Calculated gap between filled and empty levels, outward shift of the neighbours and maximum shift of a host atom for point defects in crystals that contain nitrogen

This entry recorded the gap between filled and empty levels, outward shift of the neighbours and maximum shift of a host atom of 10 point defects in crystals that contain nitrogen. All values were calculated at the PBEsol level with VASP.

| crystal | crystal structure | defect | gap between filled and empty levels (eV) | mean outward shift of neighbours (Å) | max. shift of a host atom (Å) |
|---|---|---|---|---|---|
| Si3Ge3N8 | Pm | Ge-on-Si antisite (site 1 of 3), cell of 28 atoms | 3.2 | 0.075 | 0.082 |
| Al3Ga2InN6 | P3m1 | In-on-Ga antisite (site 2 of 2), cell of 36 atoms | 1.0 | 0.157 | 0.162 |
| MgSiN2 | I-42d | Si vacancy, cell of 31 atoms | 0.2 | 0.335 | 0.343 |
| Al2Ga3P4N | R3m | N-on-Al antisite (next to 4 P), cell of 30 atoms | 0.1 | -0.257 | 0.365 |
| SiGeN2O | Cm | Ge vacancy, −2.25% biaxial strain in the (100) plane, cell of 29 atoms | 0.1 | 0.090 | 0.428 |
| ScAlN2 | R-3m | Al vacancy, cell of 27 atoms | 0.0 | 0.152 | 0.160 |
| Ti3N2O3 | Cmcm | O vacancy (3-fold site), cell of 47 atoms | 0.0 | 0.253 | 0.322 |
| Ge3N4 | I-43d | N vacancy, cell of 27 atoms | 0.0 | -0.093 | 0.127 |
| YScGaInN4 | P2/m | Y vacancy, cell of 31 atoms | 0.0 | 0.105 | 0.300 |
| Ga3In2N5 | C2 | N vacancy (site 2 of 3), cell of 29 atoms | 0.0 | -0.038 | 0.217 |

No crystal in the table exceeded the Ge vacancy in SiGeN2O in maximum shift of a host atom, which came to 0.428 Å, and none fell below the Ge-on-Si antisite in Si3Ge3N8, at 0.082 Å. The outward shift of the neighbours and the maximum shift of a host atom showed no evident connection among these crystals.